Lattice parameter a and density, crystals of space group F-43m that contain oxygen

This table gives 7 crystals of space group F-43m that contain oxygen with their lattice parameter a and density, calculated in UPET 0.3.1 with PET-OMat-S. Mean atomic mass is taken from the formula alone.

| crystal | a (Å) | mean atomic mass (u) | density (g/cm³) |
|---|---|---|---|
| MgCo4NiO8 | 8.14 | 31.9 | 5.5 |
| BaSrMgTeO6 | 8.13 | 47.3 | 5.8 |
| BaSrZrSnO6 | 8.35 | 53.1 | 6.1 |
| KLaFeBiO6 | 8.19 | 53.9 | 6.5 |
| Ag4WMoO8 | 9.47 | 59.9 | 6.6 |
| SrCaHfBiO6 | 8.49 | 61.1 | 6.6 |
| BaSrTaAlO6 | 7.96 | 52.9 | 7.0 |

Ag4WMoO8 has the largest lattice parameter a at 9.47 Å. BaSrTaAlO6 has the smallest lattice parameter a at 7.96 Å. On the whole, mean atomic mass follows lattice parameter a: the larger the lattice parameter a, the higher the mean atomic mass, with exceptions. MgCo4NiO8 and BaSrTaAlO6 go against this: MgCo4NiO8 has the larger lattice parameter a (8.14 Å against 7.96 Å) but the lower mean atomic mass (31.9 u against 52.9 u).